## Outward shift of the neighbours and density of states near the Fermi level in silicon vacancies

Listed below are 16 silicon vacancies with their outward shift of the neighbours and density of states near the Fermi level, as computed with r2SCAN in VASP 6.6.1.

| crystal | crystal structure | defect | mean outward shift of neighbours (Å) | DOS within 0.4 eV of the Fermi level (states/eV per atom) |
|---|---|---|---|---|
| Si4GeSn2C5 | P3m1 | Si vacancy (site 1 of 4), cell of 35 atoms | −0.1 | 0.04 |
| Si2Ge3Sn | P3m1 | Si vacancy (site 2 of 2), cell of 23 atoms | −0.1 | 0.18 |
| HfTiSi4 | F222 | Si vacancy (14-fold site), cell of 35 atoms | 0.0 | 0.39 |
| PdPtSi | I-4m2 | Si vacancy, cell of 23 atoms | 0.0 | 0.28 |
| W4MoSi10 | Immm | Si vacancy (next to 1 Mo, 5 Si and 4 W), cell of 29 atoms | 0.0 | 0.31 |
| HfSi | Pnma | Si vacancy, cell of 31 atoms | 0.0 | 0.38 |
| Ni3PdRu4Si4 | Pm | Si vacancy (next to 6 Ni, 1 Pd and 2 Ru), cell of 23 atoms | 0.0 | 0.81 |
| Ta5Si3 | I4/mcm | Si vacancy (10-fold site), cell of 31 atoms | 0.0 | 0.32 |
| WMo3Si8 | C2/m | Si vacancy (site 4 of 4), cell of 35 atoms | 0.0 | 0.32 |
| Hf3Si2 | P4/mbm | Si vacancy, cell of 29 atoms | 0.0 | 0.68 |
| W2MoSi6 | Fmmm | Si vacancy (next to 3 Mo, 5 Si and 2 W), cell of 26 atoms | 0.0 | 0.33 |
| Si2GeSnC2 | P3m1 | Si vacancy (4-fold site), cell of 23 atoms | 0.0 | 0.20 |
| Si5GeC4 | Cm | Si vacancy (site 5 of 5), cell of 29 atoms | 0.0 | 0.01 |
| ZrTaSi2 | R-3m | Si vacancy, cell of 27 atoms | 0.1 | 0.41 |
| Si3Ge3C2 | P3m1 | Si vacancy (site 1 of 3), cell of 31 atoms | 0.1 | 0.15 |
| Si5C | P-6m2 | Si vacancy (site 1 of 5), cell of 35 atoms | 0.5 | 0.21 |

The highest and lowest values of the density of states near the Fermi level are those of the Si vacancy in Ni3PdRu4Si4 (0.81 states/eV per atom) and the Si vacancy in Si5GeC4 (0.01 states/eV per atom). The values show no systematic dependence of the density of states near the Fermi level on the outward shift of the neighbours. Among the crystals, the 5 that contain germanium average 0.12 states/eV per atom in density of states near the Fermi level, against 0.40 states/eV per atom for the remainder.